Listed here are 8 crystals of four elements together with their maximum zone-centre phonon frequency without LO shift, minimum direct gap and density, which were obtained from PBEsol calculations in Quantum ESPRESSO 7.5.

| crystal | structure | max. phonon at Γ, no LO shift (cm⁻¹) | minimum direct gap (eV) | density (g/cm³) |
|---|---|---|---|---|
| KAlSiO4 | P31c | 1101.7 | 4.55 | 2.60 |
| BaTiSO2 | Pmm2 | 759.6 | 1.49 | 4.79 |
| Al3BP2N2 | P-4m2 | 718.0 | 0.37 | 2.94 |
| Y2AlInN4 | P2/m | 623.9 | 1.52 | 6.30 |
| MgZnGeO3 | P3m1 | 560.9 | 1.03 | 4.46 |
| NbCu3Te3Se | R3m | 297.0 | 1.38 | 6.35 |
| SrCuTeF | P4/nmm | 268.4 | 1.40 | 6.19 |
| CsRbICl | P4mm | 93.3 | 4.12 | 3.40 |

Comparing the minimum direct gap with the density across the table reveals no systematic trend. With 4.55 eV, KAlSiO4 shows the largest minimum direct gap in the table, while the smallest minimum direct gap, 0.37 eV, belongs to Al3BP2N2.